Below we give the surface energy, band gap and electron affinity for 8 films with (110) faces that contain selenium, as calculated with PBE in VASP.

```
crystal       crystal structure    film  surface energy (J/m²)  band gap (eV)  electron affinity (eV)
SiSe2(110)                I-42d   6.0 Å                   0.45          1.830                     4.3
Li2Se(110)         antifluorite  17.0 Å                   0.43          3.137                     2.1
PbSe(110)             rock salt  10.9 Å                   0.41          0.148                     4.3
GeSe2(110)                I-42d   8.6 Å                   0.39          1.490                     4.6
ZnSe(110)           zinc blende   6.1 Å                   0.34          1.912                     3.8
GaAgSe2(110)              I-42d   8.6 Å                   0.25          1.310                     4.4
TiSnSe4(110)               Imma   5.3 Å                   0.19          0.491                     5.1
HgSe(110)           zinc blende   6.7 Å                   0.16          0.657                     4.7
```

With 5.1 eV, TiSnSe4(110) reaches the largest electron affinity of the set. Li2Se(110) marks the other end with 2.1 eV. The electron affinity and the surface energy run in opposite directions: where the electron affinity is larger, the surface energy is usually lower. SiSe2(110) and ZnSe(110) illustrate a departure: the electron affinity is 4.3 eV for SiSe2(110) and 3.8 eV for ZnSe(110), but the surface energy of SiSe2(110) (0.45 J/m²) is higher than that of ZnSe(110) (0.34 J/m²).